Calculated layer spacing and ionisation energy for sheets that contain tellurium

All values in the following table come from rVV10 calculations in VASP and give the layer spacing and ionisation energy of 6 sheets that contain tellurium.

```
crystal       form  layer spacing (Å)  ionisation energy (eV)
WMoTe3S   2 layers              7.181                   5.234
SiTe2     2 layers              6.811                   5.101
GeBi2Te4  2 layers             14.281                   5.050
SnSb2Te4  2 layers             14.082                   4.910
MoTe2     4 layers              7.148                   4.880
WTe2      3 layers              7.158                   4.771
```

The highest ionisation energy in the table belongs to WMoTe3S (5.234 eV), and the lowest to WTe2 (4.771 eV). We could not find any clear connection between the layer spacing and the ionisation energy in these crystals.